### Change in volume per atom and distance to the site's neighbours of point defects in crystals that contain tellurium

Values of change in volume per atom and distance to the site's neighbours for 6 point defects in crystals that contain tellurium follow. They were calculated with r2SCAN in the unnamed code.

```
crystal     crystal structure                      defect  change in volume (%)  mean distance to neighbours (Å)
ZnTe              zinc blende  Co-doped, cell of 54 atoms                 -0.24                            2.604
SnPb4TeSe4                 Cm  Al-doped, cell of 30 atoms                 -2.16                            2.674
PdTe                NiAs type  As-doped, cell of 48 atoms                 -0.79                            2.683
HgTe              zinc blende   P-doped, cell of 32 atoms                  0.18                            2.750
Nb3Te                   Pm-3n   P-doped, cell of 32 atoms                 -1.49                            2.862
Ge3SnTe3Se                 Pm  In-doped, cell of 32 atoms                 -0.81                            3.119
```

At 3.119 Å, the distance to the site's neighbours of In-doped Ge3SnTe3Se is the largest distance to the site's neighbours in the table. At 2.604 Å, that of Co-doped ZnTe is the smallest distance to the site's neighbours. The distance to the site's neighbours does not follow the change in volume per atom in any clear way here.